Results for point defects in crystals that contain zinc: distance to the site's neighbours, gap between filled and empty levels and change in volume per atom

Values of distance to the site's neighbours, gap between filled and empty levels and change in volume per atom for 8 point defects in crystals that contain zinc are given below. They were calculated with the unnamed code at the HISS level.

```
crystal      crystal structure                      defect  mean distance to neighbours (Å)  gap between filled and empty levels (eV)  change in volume (%)
ZnGeSb2                  I-42d  Cd-doped, cell of 32 atoms                            2.751                                     0.839                  1.25
Cu2ZnSnS4                  I-4  Ge-doped, cell of 32 atoms                            2.570                                     1.374                  2.28
Ca3Zn2Cu2P4              P-3m1  Sb-doped, cell of 33 atoms                            2.521                                     0.823                  2.73
ZnGa2S4                  P-42m  Cd-doped, cell of 28 atoms                            2.493                                     3.694                  2.19
Zn3Cd2Se4S                 R3m  Mg-doped, cell of 40 atoms                            2.481                                     2.344                 -0.51
Cu2ZnSnSe4               I-42m  Nb-doped, cell of 40 atoms                            2.477                                     1.461                 -0.32
TiZnO3                     R-3                      25% Cd                            2.275                                     5.603                  3.47
ZnAl2O4                 spinel   S-doped, cell of 28 atoms                            2.210                                     5.578                  4.69
```

Where the gap between filled and empty levels is larger, the distance to the site's neighbours is mostly smaller. Compare Cd-doped ZnGa2S4 with Nb-doped Cu2ZnSnSe4. The gap between filled and empty levels is 3.694 eV for Cd-doped ZnGa2S4 and 1.461 eV for Nb-doped Cu2ZnSnSe4. The distance to the site's neighbours is 2.493 Å for Cd-doped ZnGa2S4 and 2.477 Å for Nb-doped Cu2ZnSnSe4, so Cd-doped ZnGa2S4 has the larger distance to the site's neighbours despite its larger gap between filled and empty levels. The gap between filled and empty levels ranges from 0.823 eV for Sb-doped Ca3Zn2Cu2P4 to 5.603 eV for TiZnO3 with 25% Cd. The mean gap between filled and empty levels is 1.219 eV for crystals that contain copper, of which there are 3. For the rest it is 3.612 eV.